## Results for aluminium-doped crystals that contain platinum: substitution energy, distance to the site's neighbours and change in volume per atom

For each of 9 aluminium-doped crystals that contain platinum, the table gives substitution energy, distance to the site's neighbours and change in volume per atom. Values are results of PET-MAD-S 1.6 calculations carried out with UPET 0.3.1.

| crystal | crystal structure | defect | substitution energy (eV) | mean distance to neighbours (Å) | change in volume (%) |
|---|---|---|---|---|---|
| GaInPt | half-Heusler | Al-doped, cell of 24 atoms | −0.4 | 2.6509 | −0.12 |
| Pt2MoSi3 | Pmc2_1 | Al-doped, cell of 24 atoms | −0.5 | 2.6225 | 0.33 |
| PtTe2 | CdI2 type | Al-doped, cell of 27 atoms | 0.3 | 2.7719 | 1.97 |
| YGa3Pt | I-4m2 | Al-doped, cell of 25 atoms | −0.1 | 2.4892 | 0.20 |
| NiPt3Si4 | Pm | Al-doped, cell of 32 atoms | −0.7 | 2.5248 | 0.17 |
| LaZnPt2 | P6_3/mmc | Al-doped, cell of 24 atoms | −0.7 | 2.5788 | 0.17 |
| Pt2SiGe | Pm | Al-doped, cell of 32 atoms | −1.3 | 2.6659 | −0.44 |
| TiPtSi | Pnma | Al-doped, cell of 24 atoms | 0.3 | 2.6234 | 0.78 |
| ZnAgPt2 | P4/mmm | Al-doped, cell of 32 atoms | −2.2 | 2.8171 | −0.83 |

Crystals with a larger change in volume per atom tend to have a higher substitution energy as well, though not in every case. Al-doped NiPt3Si4 and Al-doped GaInPt do not follow this tendency. Al-doped NiPt3Si4 has the larger change in volume per atom (0.17 % against −0.12 %), but its substitution energy (−0.7 eV) is lower than that of Al-doped GaInPt (−0.4 eV).

Only neutral defects are considered. Atoms are exchanged with the pure elements.